### Mean nearest-neighbour distance and formation energy of crystals that contain gold

What follows is a table of mean nearest-neighbour distance and formation energy for 16 crystals that contain gold, computed with PET-OMat-S in UPET.

| crystal | structure | mean nearest-neighbour distance (Å) | formation energy (eV/atom) |
|---|---|---|---|
| Na3Au | Fm-3m | 3.195 | -0.1887 |
| ZnNiAuPd | P4_222 | 2.634 | -0.1963 |
| PrCdAu | P6_3/mmc | 3.011 | -0.6019 |
| Co3AuSn4 | C2/m | 2.590 | -0.0712 |
| Cu3Au4PdSn4 | C2/m | 2.719 | -0.1694 |
| Au2P | cubic Laves | 2.888 | 0.6107 |
| GaAuTeS | Pm | 2.489 | -0.1435 |
| RbTl6Au4 | P-6m2 | 3.046 | -0.1232 |
| MgAl2AgAu2 | P-3m1 | 2.722 | -0.3975 |
| AgAu | P4/mmm | 2.922 | -0.0738 |
| AuPd2 | CdI2 type | 2.804 | -0.0480 |
| Zn2AuPd | Heusler | 2.706 | -0.3897 |
| Au3SiSn3 | Cm | 2.700 | -0.0776 |
| Tl3Au | Pm-3n | 3.136 | 0.0476 |
| Au4W | I4/m | 2.832 | 0.3919 |
| CuAgAu2 | Heusler | 2.779 | -0.0076 |

Formation energy and mean nearest-neighbour distance show no clear relation here. Of all entries, Au2P shows the highest formation energy, 0.6107 eV/atom, and PrCdAu the lowest, -0.6019 eV/atom.